**Calculated maximum atomic spin moments of crystals that contain oxygen**

I used the unnamed code with HSE06+D3(BJ)-ATM to calculate the maximum atomic spin moments of 9 crystals that contain oxygen. The table collects the results. All calculations start from structures that I relaxed earlier with PBE. Unlike the other columns, the mean atomic mass comes from the formula, not from the calculations.

```
crystal    structure  max. spin moment of an atom (μB)  mean atomic mass (u)
Al2TlCuO4      P-6m2                              0.22                    48
Al2CuHgO4      P-6m2                              0.32                    48
Y2ScTiO6        I4/m                              0.52                    37
Lu2ScTiO6       I4/m                              0.54                    54
La2ScTiO6       I4/m                              0.55                    47
TiVO4           Cmmm                              0.79                    27
TiVO4           Imm2                              0.81                    27
VO2           P2_1/c                              0.84                    28
TiVO4           C2/c                              0.84                    27
```

Averaged over the 4 crystals that contain vanadium, the maximum atomic spin moment is 0.82 μB. For the rest it is 0.43 μB. Crystals with a larger maximum atomic spin moment mostly have a lower mean atomic mass. I note VO2 and TiVO4 (Cmmm) as one departure from the rule. The maximum atomic spin moment of VO2 (0.84 μB) is larger than that of TiVO4 (Cmmm) (0.79 μB), and still its mean atomic mass, 28 u, is higher than 27 u.